# Table: Drude plasma energy, basal-plane product of resistivity and mean free path and lattice parameter a of crystals of space group P-62m

Entries: 13 crystals of space group P-62m. Columns: Drude plasma energy, basal-plane product of resistivity and mean free path and lattice parameter a, as calculated with PBEsol in the unnamed plane-wave code.

```
crystal,Drude plasma energy (eV),basal-plane product of resistivity and mean free path (×10⁻¹⁶ Ω m²),a (Å)
TaAs,2.61,25.4,6.4309
ScHf5,3.35,17.1,5.4946
TaC,3.02,17.2,5.2440
Ta2WN3,4.46,14.9,5.1527
ScTi5,2.92,16.0,5.1425
Ta2RuN3,4.04,19.5,5.1188
ScTa5,3.55,13.9,5.1122
AlAu5,7.44,11.7,4.9881
TiO,2.05,45.9,4.9562
AlAg5,7.53,11.7,4.9390
Rh5Mo,5.30,10.1,4.6932
CoRu2,4.61,10.3,4.5416
AlCu5,7.91,8.9,4.4198
```

The basal-plane product of resistivity and mean free path tends to fall as the Drude plasma energy rises, with some exceptions. The comparison between Ta2RuN3 and ScTi5 breaks the pattern. The Drude plasma energy is 4.04 eV for Ta2RuN3 and 2.92 eV for ScTi5, but the basal-plane product of resistivity and mean free path of Ta2RuN3, 19.5 ×10⁻¹⁶ Ω m², is larger than the 16.0 ×10⁻¹⁶ Ω m² found for ScTi5. The basal-plane product of resistivity and mean free path ranges from 8.9 ×10⁻¹⁶ Ω m² for AlCu5 to 45.9 ×10⁻¹⁶ Ω m² for TiO.